# Calculated maximum gap near the Fermi level, defect formation energy, maximum atomic spin moment and maximum shift of a host atom for oxygen interstitials

Below are the maximum gap near the Fermi level, defect formation energy, maximum atomic spin moment and maximum shift of a host atom of 8 oxygen interstitials. They were calculated with VASP 6.6.1, using r2SCAN.

| crystal | crystal structure | defect | max. gap near the Fermi level (eV) | defect formation energy (eV) | max. spin moment of an atom (μB) | max. shift of a host atom (Å) |
|---|---|---|---|---|---|---|
| KFeCl4 | P2_1/c | O interstitial, cell of 25 atoms | 1.7 | 0.65 | 3.90 | 0.757 |
| ZnCr2O4 | I4_1/amd | O interstitial, cell of 29 atoms | 2.2 | 2.43 | 2.83 | 0.683 |
| Ba2ZnN2 | I4/mmm | O interstitial, cell of 26 atoms | 0.6 | -1.59 | 0.27 | 0.213 |
| NaLi3S2 | Fd-3m | O interstitial, cell of 25 atoms | 3.3 | 0.60 | 0.38 | 0.476 |
| BaNaZrNbO6 | F-43m | O interstitial, cell of 31 atoms | 1.3 | 2.72 | 1.22 | 0.688 |
| MgMnO2 | P2_1/m | O interstitial, cell of 33 atoms | 2.1 | 2.05 | 4.46 | 0.764 |
| NiCO3 | R-3c | O interstitial, cell of 41 atoms | 1.9 | 3.64 | 1.71 | 0.711 |
| WO3 | ReO3 type | O interstitial, cell of 33 atoms | 0.8 | 3.43 | 1.63 | 0.006 |

Of all entries, the maximum atomic spin moment of the O interstitial in MgMnO2 was largest (4.46 μB), and that of the O interstitial in Ba2ZnN2 was smallest (0.27 μB). Crystals with a larger maximum atomic spin moment mostly had a larger maximum shift of a host atom as well. The O interstitial in WO3 was an exception when compared with the O interstitial in NaLi3S2. Its maximum atomic spin moment was larger, 1.63 μB against 0.38 μB, and yet its maximum shift of a host atom was smaller, 0.006 Å against 0.476 Å.